**Elastic constant C12 and Young's modulus for crystals of two elements**

Listed are 17 crystals of two elements with their elastic constant C12 and Young's modulus, all computed at the PBEsol level in the unnamed plane-wave code.

```
crystal     structure  C12 (GPa)  Young's modulus (GPa)
SiO2         P4_12_12          3                     60
GeTe              R3m         18                     80
ZrH2           I4/mmm         98                     93
Si2C            Fd-3m         88                    141
InN          wurtzite        107                    143
Ta6Nb             R-3        161                    177
Zr3N             R-3c         96                    179
TiMo3           Pm-3n        133                    191
Mg2C     antifluorite          0                    192
VMo         CsCl type        159                    208
V2In           I4/mmm        117                    226
Nb2Mo3           R-3m        169                    254
MoO3           P6/mmm         83                    265
Ta3Ir           Pm-3n        131                    337
TaCo3      Cu3Au type        203                    383
IrW7             Pm-3        175                    396
TaN           WC type        217                    625
```

The elastic constant C12 is highest for TaN and lowest for Mg2C, at 217 GPa and 0 GPa. Elastic constant C12 and Young's modulus tend to rise together: a higher elastic constant C12 mostly means a higher Young's modulus. Ta6Nb is an exception: its elastic constant C12 is higher than that of MoO3 (161 GPa against 83 GPa), yet its Young's modulus is lower (177 GPa against 265 GPa). The 4 crystals that contain tantalum have a mean elastic constant C12 of 178 GPa, the others one of 96 GPa.